### Summary of mean nearest-neighbour distance and surface energy across films with (11-20) faces

I've put the mean nearest-neighbour distance and surface energy of 16 films with (11-20) faces into the table below. The figures come from PBEsol calculations run in VASP 6.6.1.

| crystal | crystal structure | film | mean nearest-neighbour distance (Å) | surface energy (J/m²) |
|---|---|---|---|---|
| HfSiC2(11-20) | P6_3mc | 5.0 Å | 1.9125 | 1.95 |
| Ga2In3As5(11-20) | R3m | 4.2 Å | 2.4816 | 0.46 |
| MgFeO2(11-20) | R-3m | 5.9 Å | 1.9983 | 1.72 |
| SrZn2Sb2(11-20) | P-3m1 | 6.7 Å | 2.7686 | 0.54 |
| GaInP2(11-20) | P3m1 | 4.0 Å | 2.3387 | 0.55 |
| CaLiAlF6(11-20) | P312 | 7.5 Å | 1.8240 | 0.74 |
| K4HgP2(11-20) | R-3m | 11.2 Å | 2.8311 | 0.30 |
| CdPbSeS(11-20) | R3m | 4.0 Å | 2.5770 | 0.18 |
| CaAgAs(11-20) | P6_3/mmc | 11.1 Å | 2.7021 | 0.97 |
| TaSi2C3(11-20) | P3m1 | 6.3 Å | 1.8570 | 2.25 |
| ScTaC2(11-20) | R-3m | 4.8 Å | 2.1560 | 3.61 |
| NbN(11-20) | WC type | 4.4 Å | 2.0992 | 3.24 |
| AlInAs2(11-20) | R3m | 6.2 Å | 2.5135 | 0.68 |
| SrZn2SbAs(11-20) | P3m1 | 6.5 Å | 2.6372 | 0.56 |
| MgZnCdO3(11-20) | P3m1 | 9.3 Å | 2.0394 | 1.52 |
| Al3Ga2Sb5(11-20) | R3m | 6.5 Å | 2.6590 | 0.63 |

On the whole, crystals with a higher surface energy have a smaller mean nearest-neighbour distance, though not without exceptions. There are exceptions, such as ScTaC2(11-20) compared with CaLiAlF6(11-20). The surface energy is higher for ScTaC2(11-20), at 3.61 J/m² rather than 0.74 J/m², and yet the mean nearest-neighbour distance is larger, at 2.1560 Å rather than 1.8240 Å. The mean nearest-neighbour distance is largest for K4HgP2(11-20), at 2.8311 Å, and smallest for CaLiAlF6(11-20), at 1.8240 Å.